Calculated isotopically pure lattice thermal conductivity at 300 K, bulk modulus, volume per atom and Young's modulus for crystals that contain selenium

Below are the isotopically pure lattice thermal conductivity at 300 K, bulk modulus, volume per atom and Young's modulus of 6 crystals that contain selenium. Each value comes from a PET-MAD-S 1.6 calculation carried out in UPET.

<table>
<tr><th>crystal</th><th>lattice thermal conductivity at 300 K, single isotopes (W/(m K))</th><th>bulk modulus (GPa)</th><th>volume per atom (Å³)</th><th>Young's modulus (GPa)</th></tr>
<tr><td>MgCdSe2 (R-3m)</td><td>2.04</td><td>64.62</td><td>21.727</td><td>91</td></tr>
<tr><td>Zn3CdTe2Se2 (P3m1)</td><td>5.20</td><td>48.20</td><td>27.116</td><td>55</td></tr>
<tr><td>GaAgSe2 (I-42d)</td><td>0.99</td><td>53.13</td><td>24.870</td><td>47</td></tr>
<tr><td>MgSe (zinc blende)</td><td>29.74</td><td>47.04</td><td>26.396</td><td>46</td></tr>
<tr><td>Cu2AgSbSe4 (I-42m)</td><td>1.25</td><td>58.76</td><td>24.182</td><td>43</td></tr>
<tr><td>CdHgSeS (Pmm2)</td><td>0.78</td><td>51.33</td><td>27.502</td><td>38</td></tr>
</table>

On the whole, the volume per atom is smaller where the bulk modulus is higher, although the rule is not strict. One exception is CdHgSeS, which has a higher bulk modulus than MgSe (51.33 GPa against 47.04 GPa) but a larger volume per atom (27.502 Å³ against 26.396 Å³). Of the crystals in the table, MgCdSe2 has the highest bulk modulus, at 64.62 GPa, while MgSe has the lowest, at 47.04 GPa.